Below are 9 crystals that contain oxygen. For each one the table gives the Debye temperature, elastic constant C44, volume per atom and elastic constant C12, as calculated with PBEsol in CP2K.

| crystal | elastic Debye temperature (K) | C44 (GPa) | volume per atom (Å³) | C12 (GPa) |
|---|---|---|---|---|
| BaSiO3 (cubic perovskite) | 685.2 | 220 | 11.124 | 145 |
| WO3 (ReO3 type) | 606.5 | 72 | 13.578 | 46 |
| SrMoO3 (cubic perovskite) | 534.0 | 66 | 12.571 | 116 |
| BaNbO3 (cubic perovskite) | 529.6 | 84 | 13.815 | 101 |
| CaSnO3 (R-3) | 468.0 | 55 | 13.795 | 109 |
| Lu2O3 (P-3m1) | 309.6 | 91 | 12.510 | 160 |
| Sr4Sb2O (I4/mmm) | 263.3 | 25 | 30.482 | 20 |
| Ba3GaO (Pm-3m) | 205.1 | 19 | 32.018 | 22 |
| Cd2SeO (P-4m2) | 179.2 | 14 | 21.314 | 76 |

At the top end of the volume per atom range sits Ba3GaO with 32.018 Å³, and at the bottom end sits BaSiO3 with 11.124 Å³. On the whole, volume per atom and elastic constant C12 pull in opposite directions here: where the volume per atom is larger, the elastic constant C12 is usually lower. Exceptions exist. Take BaNbO3: its volume per atom, 13.815 Å³, is larger than that of WO3, 13.578 Å³. Yet its elastic constant C12, 101 GPa, is higher than that of WO3, 46 GPa. Despite nearly matching volume per atom (13.578 Å³ for WO3, 13.795 Å³ for CaSnO3), the two differ clearly in elastic constant C12, with 46 GPa and 109 GPa.